In the following table, 9 crystals with the wurtzite structure are compared by their mean nearest-neighbour distance, band gap and lattice parameter c. These values come from calculations with rev-vdW-DF2 in Quantum ESPRESSO. The mean atomic mass does not come from the calculations, since it is fixed by the chemical formula.

```
crystal  mean nearest-neighbour distance (Å)  band gap (eV)  c (Å)  mean atomic mass (u)
HgI                                   2.9726            0.0  9.894                163.75
PbO                                   2.3678            1.8  5.670                111.60
SnSe                                  2.8527            0.7  6.143                 98.84
YCl                                   2.6953            0.0  9.320                 62.18
AsS                                   2.3168            0.0  5.145                 53.49
BeSe                                  2.2343            3.3  6.009                 43.99
BS                                    1.9078            0.0  4.592                 21.44
BP                                    1.9620            1.0  5.303                 20.89
BeS                                   2.1052            3.6  5.659                 20.54
```

The mean nearest-neighbour distance and the mean atomic mass seem to follow each other: in most cases, a crystal with a larger mean nearest-neighbour distance also has a higher mean atomic mass. BeS and BS go against this tendency. BeS has the larger mean nearest-neighbour distance of the two (2.1052 Å against 1.9078 Å), but its mean atomic mass (20.54 u) is lower than that of BS (21.44 u). Of the crystals in the table, HgI has the largest mean nearest-neighbour distance, at 2.9726 Å, and BS has the smallest mean nearest-neighbour distance, at 1.9078 Å.